Below are 15 crystals of the CsCl type with their Fermi velocity and density of states near the Fermi level. All values are calculated: PBEsol, run in Elk. I relaxed all crystal structures with PBE before these calculations.

<table>
<tr><th>crystal</th><th>mean Fermi velocity (×10⁵ m/s)</th><th>DOS within 0.2 eV of the Fermi level (states/eV per atom)</th></tr>
<tr><td>TiAl</td><td>2.7</td><td>1.21</td></tr>
<tr><td>MnRh</td><td>3.9</td><td>0.81</td></tr>
<tr><td>TaW</td><td>6.8</td><td>0.72</td></tr>
<tr><td>ZnAg</td><td>13.9</td><td>0.25</td></tr>
<tr><td>LaAg</td><td>4.5</td><td>1.07</td></tr>
<tr><td>AlRh</td><td>5.5</td><td>0.29</td></tr>
<tr><td>MgRh</td><td>5.8</td><td>0.65</td></tr>
<tr><td>CoSi</td><td>2.5</td><td>0.88</td></tr>
<tr><td>LiHg</td><td>11.6</td><td>0.31</td></tr>
<tr><td>NaIn</td><td>10.5</td><td>0.52</td></tr>
<tr><td>MnNi</td><td>3.5</td><td>0.77</td></tr>
<tr><td>FeNi</td><td>2.6</td><td>1.65</td></tr>
<tr><td>PtGe</td><td>7.6</td><td>0.50</td></tr>
<tr><td>NiB</td><td>5.8</td><td>0.46</td></tr>
<tr><td>ScAg</td><td>4.4</td><td>0.85</td></tr>
</table>

A higher density of states near the Fermi level tends to go with a lower Fermi velocity, though not in every case. NaIn and AlRh go against this. NaIn has the higher density of states near the Fermi level (0.52 states/eV per atom against 0.29 states/eV per atom), yet its Fermi velocity is higher: 10.5 ×10⁵ m/s against 5.5 ×10⁵ m/s. The density of states near the Fermi level is highest for FeNi, with 1.65 states/eV per atom, and lowest for ZnAg, with 0.25 states/eV per atom.